Computed volume per atom and density for a set of crystals that contain zinc

This entry collects volume per atom and density for 14 crystals that contain zinc. The values come from PBEsol calculations carried out in VASP 6.6.1. Unlike the other columns, the mean atomic mass is fixed by the formula and was not calculated.

```
crystal      structure  volume per atom (Å³)  density (g/cm³)  mean atomic mass (u)
MgZnSi2N4         P3m1                10.656             3.93                  25.2
Mg3ZnSiGeO8       P3m1                10.739             4.05                  26.2
ZnCd5S6           P31m                23.785             4.77                  68.3
Zn2Cd9HgS12         Cm                23.845             5.01                  72.0
Cu2ZnSnSe4       I-42m                22.724             5.73                  78.4
Zn3BN3          P4/mmm                10.287             5.74                  35.6
Zn3Sb2        P4_2/nmc                24.110             6.06                  87.9
ZnPbS2          I4/mcm                20.262             6.90                  84.2
HfZn4SnO8        F-43m                11.553             7.05                  49.1
ZnCuRh4O8        F-43m                10.917             7.26                  47.8
ZnPb3Se4         Pm-3m                26.269             7.92                 125.4
ZnPb3Se4          R-3m                25.655             8.11                 125.4
Zn2NiCu         P4/mmm                11.923             8.81                  63.2
ZnNiAuPd        P4/nmm                13.741            12.91                 106.9
```

Crystals with a higher mean atomic mass generally have a larger volume per atom as well, though not without exception. The tendency does not hold for ZnNiAuPd and Zn2Cd9HgS12. Although ZnNiAuPd has a higher mean atomic mass (106.9 u, against 72.0 u for Zn2Cd9HgS12), its volume per atom of 13.741 Å³ is smaller than the 23.845 Å³ of Zn2Cd9HgS12. Crystals that contain selenium, of which there are 3, have a mean volume per atom of 24.883 Å³. The rest average 15.620 Å³.